Calculations with r2SCAN, run in the unnamed code, provide the mean nearest-neighbour distance, Fermi velocity and basal-plane Drude plasma energy of the 10 crystals of space group I4_1/amd listed below.

```
crystal  mean nearest-neighbour distance (Å)  mean Fermi velocity (×10⁵ m/s)  basal-plane Drude plasma energy (eV)
AlPt                                   2.612                          10.520                                 6.745
PtRh                                   2.736                           3.851                                 8.425
AlAg                                   2.830                          10.337                                 8.319
AgPt                                   2.813                           3.385                                 4.158
NbAl                                   2.779                           4.720                                 3.785
TiAl                                   2.717                           3.380                                 2.748
Si                                     2.497                          13.322                                10.468
Sn                                     3.044                          13.380                                 9.310
Al                                     2.714                          14.614                                12.387
CuPt                                   2.668                           3.047                                 4.325
```

As a rule, those crystals whose Fermi velocity is higher also have a basal-plane Drude plasma energy that is higher. An exception is AlPt compared with PtRh. Its Fermi velocity is higher: 10.520 ×10⁵ m/s versus 3.851 ×10⁵ m/s. Its basal-plane Drude plasma energy is lower: 6.745 eV versus 8.425 eV. A further counterexample is provided by NbAl and CuPt. Although the Fermi velocity of NbAl is higher (4.720 ×10⁵ m/s against 3.047 ×10⁵ m/s), its basal-plane Drude plasma energy is lower, at 3.785 eV as opposed to 4.325 eV for CuPt. Those 4 crystals in the table that contain platinum average 5.201 ×10⁵ m/s in Fermi velocity, while the others average 9.959 ×10⁵ m/s. At the upper end of the range of Fermi velocities stands Al with 14.614 ×10⁵ m/s, and at the lower end CuPt with 3.047 ×10⁵ m/s.